Listed here are 10 crystals of two elements with their volume per atom, net spin moment per atom and density. The values were calculated with LDA, using GPAW 26.7.0. The column of mean atomic mass is fixed by the formula of each crystal and is not a computed result.

<table>
<tr><th>crystal</th><th>structure</th><th>volume per atom (Å³)</th><th>mean atomic mass (u)</th><th>net moment per atom (μB)</th><th>density (g/cm³)</th></tr>
<tr><td>Cu4O3</td><td>I4_1/amd</td><td>11.39</td><td>43</td><td>0.1</td><td>6.294</td></tr>
<tr><td>Co7Ge4</td><td>P-6m2</td><td>11.50</td><td>64</td><td>0.2</td><td>9.226</td></tr>
<tr><td>MnSe2</td><td>Pa-3</td><td>15.80</td><td>71</td><td>0.3</td><td>7.458</td></tr>
<tr><td>CoCu2</td><td>fluorite</td><td>12.78</td><td>62</td><td>0.5</td><td>8.059</td></tr>
<tr><td>CrCu5</td><td>Cmmm</td><td>11.39</td><td>62</td><td>0.6</td><td>8.985</td></tr>
<tr><td>CoMo</td><td>CsCl type</td><td>12.57</td><td>77</td><td>0.6</td><td>10.227</td></tr>
<tr><td>CrN</td><td>rock salt</td><td>7.96</td><td>33</td><td>0.6</td><td>6.886</td></tr>
<tr><td>FePd3</td><td>Cu3Au type</td><td>13.59</td><td>94</td><td>1.0</td><td>11.458</td></tr>
<tr><td>CoNi</td><td>P4/mmm</td><td>10.07</td><td>59</td><td>1.1</td><td>9.694</td></tr>
<tr><td>FePt</td><td>P4/mmm</td><td>13.00</td><td>125</td><td>1.5</td><td>16.028</td></tr>
</table>

A higher density generally goes with a larger net spin moment per atom in this table, with some exceptions. One exception is Co7Ge4: its density of 9.226 g/cm³ is higher than the 6.886 g/cm³ of CrN, but its net spin moment per atom, 0.2 μB, is smaller than that of CrN, 0.6 μB. Of the crystals listed, FePt has the largest net spin moment per atom, at 1.5 μB, and Cu4O3 the smallest, at 0.1 μB.

As a rule, LDA gives slightly smaller volumes than those measured, and hence slightly higher densities.